The following table holds band gaps of 11 crystals that contain sulfur, as computed with r2SCAN+D4 in the unnamed plane-wave code. The mean atomic mass follows from the formula of each crystal and is no output of the calculations.

| crystal | structure | mean atomic mass (u) | band gap (eV) |
|---|---|---|---|
| BeSO4 | I-4 | 18 | 8.0 |
| Li2S | antifluorite | 15 | 3.9 |
| SiS2 | I-42d | 31 | 3.4 |
| SiS2 | Ibam | 31 | 3.2 |
| Na2S | antifluorite | 26 | 3.1 |
| ZnS | zinc blende | 49 | 2.8 |
| La2S3 | Pnma | 75 | 1.3 |
| WS2 | R3m | 83 | 1.2 |
| Cu2ZnSnS4 | Pmn2_1 | 55 | 0.4 |
| CuInS2 | chalcopyrite | 61 | 0.4 |
| Cu2ZnSnS4 | I-42m | 55 | 0.4 |

The band gap and the mean atomic mass tend to move in opposite directions: a larger band gap usually comes with a lower mean atomic mass. La2S3 and Cu2ZnSnS4 (Pmn2_1) do not fit the tendency. With the larger band gap (1.3 eV against 0.4 eV), La2S3 still has the higher mean atomic mass (75 u against 55 u). The comparison of WS2 with CuInS2 yields a further exception. Here WS2 shows the larger band gap, 1.2 eV against 0.4 eV for CuInS2, and still its mean atomic mass is higher, namely 83 u rather than 61 u. Averaged over the 3 crystals that contain copper, the band gap is 0.4 eV, against 3.4 eV for the rest.